## Table of Poisson's ratio, Debye temperature, Young's modulus and band gap for crystals of space group Amm2

Each row gives Poisson's ratio, Debye temperature, Young's modulus and band gap for one of 6 crystals of space group Amm2. The numbers were calculated with PBEsol, using VASP.

```
crystal  Poisson's ratio  elastic Debye temperature (K)  Young's modulus (GPa)  band gap (eV)
GaB3Sb4           0.2242                         374.06                  141.2           0.00
TiPN3             0.3523                         626.95                  163.1           0.53
HfPN3             0.3367                         460.81                  175.5           0.77
ZrSi3C4           0.3061                         672.63                  217.7           0.82
TiSi3C4           0.2638                         860.56                  287.4           1.39
HfTi3N2           0.2666                         559.51                  299.5           0.00
```

Where the Debye temperature is higher, the band gap is usually larger too. An example against the trend: TiPN3 has a Debye temperature of 626.95 K, HfPN3 one of 460.81 K. The band gap of TiPN3 is 0.53 eV, which is smaller than 0.77 eV for HfPN3.